The following table gathers 12 crystals that contain aluminium, together with their volume per atom and density as calculated at the PET-OMAD-S+D3(BJ) level in UPET. The mean atomic mass in the table is not a result of the calculations, since it follows directly from the chemical formula.

```
crystal            volume per atom (Å³)  density (g/cm³)  mean atomic mass (u)
AlGaB2N4 (Cm)                       8.1            4.443                  21.8
Al5BN6 (P31m)                       9.4            3.366                  19.1
YAl3N4 (R-3m)                       9.5            4.920                  28.2
ScAl2BiO6 (I-42m)                   9.8            6.828                  40.4
ScAl7N8 (Pm)                       10.7            3.354                  21.6
Sc2AlB3N6 (P-6)                    11.5            2.806                  19.4
Al2Ga4PN5 (C2)                     12.2            4.940                  36.2
GaAlAs2 (P3m1)                     22.1            4.624                  61.6
Al2GaAs3 (Imm2)                    22.2            4.347                  58.1
Al2Ga4Sb3As3 (Cm)                  24.9            5.120                  76.9
AlIn3As4 (R3m)                     26.0            5.352                  83.9
Al5InSb6 (P3m1)                    29.0            4.681                  81.7
```

The density ranges from 2.806 g/cm³ for Sc2AlB3N6 up to 6.828 g/cm³ for ScAl2BiO6. If you plot the mean atomic mass against the density, most points follow a rising trend, so a higher density usually means a higher mean atomic mass. Contrary to this tendency, ScAl2BiO6 has a higher density than Al5InSb6 (6.828 g/cm³ against 4.681 g/cm³), while its mean atomic mass is lower (40.4 u against 81.7 u). The lower density of Al5InSb6 comes from how much room its atoms occupy, not from their mass: they are in fact heavier than those of ScAl2BiO6, but the volume per atom of 29.0 Å³ exceeds the 9.8 Å³ of ScAl2BiO6 by enough to reverse the order. You will find one more exception when you look at YAl3N4 and Al2GaAs3: the density of YAl3N4 is higher, 4.920 g/cm³ against 4.347 g/cm³, while its mean atomic mass is still lower, 28.2 u compared with 58.1 u. It may seem surprising that Al2GaAs3 is less dense than YAl3N4 while having heavier atoms. The explanation is the volume per atom, which is 22.2 Å³ for Al2GaAs3 and only 9.5 Å³ for YAl3N4. Density is mass over volume per atom, and the extra room more than makes up for the heavier atoms. A mean density of 3.538 g/cm³ is found for the 3 crystals that contain boron, against 4.907 g/cm³ for all the others. These results do not establish that every crystal listed can be made, and some of them exist only on paper.